The table below lists the electron affinity and band gap of 14 films with (10-10) faces, all calculated with PBE in VASP 6.6.1.

```
crystal	crystal structure	film	electron affinity (eV)	band gap (eV)
Na3LiI4(10-10)	R-3m	3.9 Å	2.63	2.923
Na2BrCl(10-10)	R-3m	10.8 Å	2.48	2.914
Si(10-10)	R-3	3.4 Å, H-capped	2.79	2.652
Mg6Te2SeS3(10-10)	P31m	6.4 Å	3.22	2.642
SiO2(10-10)	P3_121	15.9 Å	4.97	2.470
MgTe(10-10)	–	12 Å, Te at the surface	3.40	2.415
ScAl2Ga3N6(10-10)	P31m	9.8 Å	3.75	2.176
AlN(10-10)	P6_3/mmc	11.5 Å	2.91	1.762
AlAs(10-10)	wurtzite	14.0 Å	3.83	1.484
Zn3Te2S(10-10)	–	11 Å, S at the surface	4.23	1.245
PbSnS2(10-10)	R-3m	4.8 Å	4.08	0.846
ScInS3(10-10)	P6_3/mmc	3.6 Å	5.50	0.732
HgTe(10-10)	P3_121	9.6 Å	4.18	0.591
SnPb2Te2Se(10-10)	P-3m1	15.7 Å	3.89	0.494
```

- There is a general tendency for the band gap to be smaller where the electron affinity is larger, with some exceptions.
- One pair that goes against the trend is SiO2(10-10) and AlAs(10-10). The electron affinity is 4.97 eV for SiO2(10-10) and 3.83 eV for AlAs(10-10), while the band gap is 2.470 eV and 1.484 eV, so the band gap of SiO2(10-10) is larger despite its larger electron affinity.
- Likewise, the electron affinity of Zn3Te2S(10-10) is larger than that of SnPb2Te2Se(10-10) (4.23 eV compared with 3.89 eV), although its band gap (1.245 eV) is larger than the 0.494 eV found for SnPb2Te2Se(10-10).
- ScInS3(10-10) has the largest electron affinity in the table at 5.50 eV, while Na2BrCl(10-10) has the smallest at 2.48 eV.
- Despite a very similar electron affinity, 3.83 eV and 3.89 eV, the band gap of AlAs(10-10) (1.484 eV) is clearly different from that of SnPb2Te2Se(10-10) (0.494 eV).